What follows is a table of shear modulus and lattice parameter b for 9 crystals of space group Pmm2 that contain cobalt, computed with MEAM in LAMMPS.

| crystal | shear modulus (GPa) | b (Å) |
|---|---|---|
| Mn2FeCo3Ni6 | 78 | 3.57 |
| MnFe2Co4Ni5 | 84 | 3.52 |
| MnFe2CoNi8 | 86 | 3.55 |
| MnFeCo6 | 70 | 4.09 |
| FeCoNi6 | 85 | 5.00 |
| CoCu | 67 | 3.64 |
| Co7Ni | 89 | 4.99 |
| MnCoNi6 | 83 | 5.00 |
| MnCo2Ni | 73 | 3.56 |

Of the crystals in the table, Co7Ni has the highest shear modulus (89 GPa) and CoCu the lowest shear modulus (67 GPa). Knowing the lattice parameter b of a crystal here tells you little about its shear modulus.